The 6 crystals of space group P-6m2 in the table are listed with their minimum direct gap and mean nearest-neighbour distance. These were obtained from calculations with PBEsol in GPAW 26.7.0.

| crystal | minimum direct gap (eV) | mean nearest-neighbour distance (Å) |
|---|---|---|
| LaAlO3 | 2.2 | 2.091 |
| Al2GaInO6 | 2.0 | 1.986 |
| Sc2BeP2Te | 1.2 | 2.356 |
| KZnP | 0.9 | 2.700 |
| Ag3Br2Cl | 0.7 | 2.797 |
| KZnSb | 0.6 | 2.956 |

Crystals with a larger mean nearest-neighbour distance mostly have a smaller minimum direct gap. Compare LaAlO3 with Al2GaInO6: the mean nearest-neighbour distance is 2.091 Å and 1.986 Å, so LaAlO3 has the larger mean nearest-neighbour distance. The minimum direct gap of LaAlO3 (2.2 eV) is nevertheless larger than that of Al2GaInO6 (2.0 eV). In the table, KZnSb has the largest mean nearest-neighbour distance, at 2.956 Å, and Al2GaInO6 has the smallest mean nearest-neighbour distance, at 1.986 Å.